Calculated longitudinal speed of sound and elastic constant C11 of crystals of three elements

The following table gives the longitudinal speed of sound and elastic constant C11 of 13 crystals of three elements. Every value in it was calculated with PBEsol in the unnamed code.

| crystal | structure | longitudinal speed of sound (km/s) | C11 (GPa) |
|---|---|---|---|
| ScHfAl | P4/nmm | 4.091 | 100.39 |
| Mg6Se5S | P3m1 | 4.705 | 70.81 |
| HfTiSi | P6_3/mmc | 5.485 | 270.79 |
| AlIn5N6 | P3m1 | 5.831 | 222.49 |
| HfTiN2 | P4/nmm | 7.086 | 512.18 |
| Ta2MoC3 | P-3m1 | 7.008 | 610.48 |
| Sc2AlN3 | P4/mmm | 10.253 | 455.65 |
| Ta2Al5Pt | P4/mmm | 5.082 | 228.48 |
| Sr2ClF3 | R3m | 4.281 | 84.66 |
| Al3Cu2Ru | P4/mmm | 6.414 | 244.97 |
| GaIn2Sb3 | I-4m2 | 3.659 | 79.04 |
| Ga2CdO4 | I-4 | 4.688 | 114.09 |
| ZrNbSi2 | R-3m | 6.196 | 217.47 |

On the whole, crystals with a higher longitudinal speed of sound also have a higher elastic constant C11, though the rule is not strict. Compare Mg6Se5S and ScHfAl. The longitudinal speed of sound is 4.705 km/s for Mg6Se5S and 4.091 km/s for ScHfAl, the elastic constant C11 70.81 GPa and 100.39 GPa. Here the crystal with the higher longitudinal speed of sound has the lower elastic constant C11, contrary to the trend. I find the highest longitudinal speed of sound for Sc2AlN3, at 10.253 km/s, and the lowest for GaIn2Sb3, at 3.659 km/s. Splitting the table into the 3 crystals that contain nitrogen and the rest, I find mean values of longitudinal speed of sound of 7.723 km/s and 5.161 km/s.